We start with 6 crystals of space group R3m that contain cobalt. Their volume per atom, net spin moment per atom and lattice parameter c were calculated with PBE in GPAW, and the table shows the results.

\begin{tabular}{lrrr}
\hline
crystal & volume per atom (Å³) & net moment per atom (μB) & c (Å) \\
\hline
CdCoO2 & 14.2 & 0.759 & 17.0897 \\
Mn2CoCuSb2 & 17.5 & 1.333 & 20.6216 \\
Mn2CoPdSb2 & 18.1 & 1.205 & 21.0941 \\
Mn2CoAgSb2 & 19.1 & 1.340 & 21.5814 \\
Mn2CoAuSb2 & 19.1 & 1.337 & 21.5852 \\
Ta3AlCo8 & 12.5 & 0.289 & 23.2111 \\
\hline
\end{tabular}

If you sort the table by net spin moment per atom, you will find that a larger net spin moment per atom generally means a larger volume per atom. Look at Mn2CoCuSb2 and Mn2CoPdSb2 to see that the rule is not strict: Mn2CoCuSb2 has a larger net spin moment per atom (1.333 μB against 1.205 μB), but a smaller volume per atom (17.5 Å³ against 18.1 Å³). Calculations of this kind do not tell us whether all of these crystals can actually be made, and some of them exist only on paper.